For 9 crystals of space group Cm, minimum direct gaps were calculated with r2SCAN using VASP. The results are tabulated below. The calculations use structures relaxed with PBE. The mean atomic mass is derived from the formula rather than computed.

| crystal | mean atomic mass (u) | minimum direct gap (eV) |
|---|---|---|
| Sc2TiSiO7 | 25.26 | 4.534 |
| GaAl3N4 | 25.84 | 3.916 |
| Sc3GaO6 | 30.06 | 4.271 |
| Al3GaIn2N6 | 38.70 | 1.854 |
| In2B2PN3 | 40.53 | 0.221 |
| Al3GaIn2P6 | 47.18 | 1.978 |
| Al3GaIn2As6 | 69.15 | 0.967 |
| Ga3SbAsP | 72.80 | 0.471 |
| LuScTa2Se8 | 101.13 | 0.961 |

Sc2TiSiO7 has the largest minimum direct gap in the table, 4.534 eV. The smallest minimum direct gap, 0.221 eV, belongs to In2B2PN3. In most cases, the mean atomic mass decreases as the minimum direct gap increases. Al3GaIn2As6 departs from this. Its minimum direct gap is larger than that of In2B2PN3 (0.967 eV against 0.221 eV), yet its mean atomic mass is higher (69.15 u against 40.53 u). Similar minimum direct gap does not mean similar mean atomic mass: Al3GaIn2As6 and LuScTa2Se8 have 0.967 eV and 0.961 eV, but 69.15 u and 101.13 u.